## Poisson's ratio, Young's modulus, transverse speed of sound and bulk modulus of crystals of space group Pa-3

We used the unnamed code with PBEsol to calculate the Poisson's ratio, Young's modulus, transverse speed of sound and bulk modulus of 11 crystals of space group Pa-3. The table shows what came out.

```json
[
  {"crystal": "PtAs2", "Poisson's ratio": 0.25, "Young's modulus (GPa)": 229.93, "transverse speed of sound (km/s)": 2.9, "bulk modulus (GPa)": 155.30},
  {"crystal": "ScHO2", "Poisson's ratio": 0.29, "Young's modulus (GPa)": 232.57, "transverse speed of sound (km/s)": 4.9, "bulk modulus (GPa)": 180.71},
  {"crystal": "TlHO2", "Poisson's ratio": 0.36, "Young's modulus (GPa)": 115.42, "transverse speed of sound (km/s)": 2.1, "bulk modulus (GPa)": 135.26},
  {"crystal": "GeO2", "Poisson's ratio": 0.25, "Young's modulus (GPa)": 384.75, "transverse speed of sound (km/s)": 4.8, "bulk modulus (GPa)": 257.37},
  {"crystal": "MoSe2", "Poisson's ratio": 0.30, "Young's modulus (GPa)": 128.92, "transverse speed of sound (km/s)": 2.6, "bulk modulus (GPa)": 108.16},
  {"crystal": "TiO2", "Poisson's ratio": 0.32, "Young's modulus (GPa)": 283.41, "transverse speed of sound (km/s)": 4.8, "bulk modulus (GPa)": 261.72},
  {"crystal": "RuO2", "Poisson's ratio": 0.28, "Young's modulus (GPa)": 415.17, "transverse speed of sound (km/s)": 4.5, "bulk modulus (GPa)": 313.81},
  {"crystal": "NiAs2", "Poisson's ratio": 0.29, "Young's modulus (GPa)": 168.90, "transverse speed of sound (km/s)": 3.0, "bulk modulus (GPa)": 134.46},
  {"crystal": "AlHO2", "Poisson's ratio": 0.22, "Young's modulus (GPa)": 365.65, "transverse speed of sound (km/s)": 6.4, "bulk modulus (GPa)": 220.97},
  {"crystal": "PtSe2", "Poisson's ratio": 0.37, "Young's modulus (GPa)": 104.06, "transverse speed of sound (km/s)": 1.9, "bulk modulus (GPa)": 129.63},
  {"crystal": "LuHO2", "Poisson's ratio": 0.30, "Young's modulus (GPa)": 199.14, "transverse speed of sound (km/s)": 3.0, "bulk modulus (GPa)": 164.37}
]
```

Looking at the Poisson's ratio, the two ends are PtSe2 (0.37) and AlHO2 (0.22). In general, the Young's modulus goes down as the Poisson's ratio goes up, although not in every case. TiO2 and NiAs2 depart from this pattern. The Poisson's ratio is higher for TiO2 (0.32) than for NiAs2 (0.29), yet the Young's modulus of TiO2, at 283.41 GPa, is higher than the 168.90 GPa found for NiAs2.